### Table of volume per atom, elastic constant C11 and shear modulus for crystals of space group R-3m that contain germanium

Listed are 8 crystals of space group R-3m that contain germanium with their volume per atom, elastic constant C11 and shear modulus, as calculated by PET-OMat-S in UPET.

```
crystal     volume per atom (Å³)  C11 (GPa)  shear modulus (GPa)
Ac4MgHgGe2                 31.64       62.0                13.26
Ac4CdHgGe2                 31.50       67.3                13.70
Al8Ge5B                    20.78       83.3                14.66
Ge2TeSe                    24.88       91.8                31.84
Ge5Se4S                    22.21       93.2                32.92
Fe6GeAs                    11.60      266.9                67.10
CrFeCo4Ge2                 11.86      314.4                77.93
GeC                        12.57      347.8               134.21
```

The same sequence is obtained whether the table is sorted by elastic constant C11 or by shear modulus. Of the crystals listed, GeC has the highest elastic constant C11, at 347.8 GPa, and Ac4MgHgGe2 the lowest, at 62.0 GPa.